**Results for crystals of space group R3m: density and mean nearest-neighbour distance**

The following table holds density and mean nearest-neighbour distance of 12 crystals of space group R3m, as computed with PBEsol in VASP. The column of mean atomic mass comes from the chemical formula alone.

| crystal | mean atomic mass (u) | density (g/cm³) | mean nearest-neighbour distance (Å) |
|---|---|---|---|
| CuTeCN | 54.29 | 3.950 | 1.567 |
| GaInCd3O6 | 56.16 | 6.491 | 2.143 |
| Ga3In2P5 | 59.37 | 4.446 | 2.399 |
| Al4InSb4N | 72.38 | 4.579 | 2.464 |
| Al3GaSb3As | 73.86 | 4.461 | 2.560 |
| CuGeAsTe | 84.67 | 5.801 | 2.427 |
| Zn2AuIrGe2 | 110.87 | 10.456 | 2.529 |
| GaIn6Sb7 | 115.07 | 5.655 | 2.784 |
| CdHgAsBr | 116.96 | 6.304 | 2.634 |
| InAg2AuPd | 126.79 | 12.188 | 2.793 |
| LaLuBiAs | 149.45 | 8.749 | 2.970 |
| La3AgIr8 | 171.86 | 15.654 | 2.773 |

We see a general tendency for a larger mean nearest-neighbour distance to go with a higher mean atomic mass. InAg2AuPd and La3AgIr8 do not fit the tendency. With the larger mean nearest-neighbour distance (2.793 Å against 2.773 Å), InAg2AuPd still has the lower mean atomic mass (126.79 u against 171.86 u). The mean nearest-neighbour distance hardly separates GaIn6Sb7 (2.784 Å) from La3AgIr8 (2.773 Å). The mean atomic mass does, with 115.07 u against 171.86 u. LaLuBiAs has the largest mean nearest-neighbour distance in the table, at 2.970 Å, and CuTeCN the smallest, at 1.567 Å.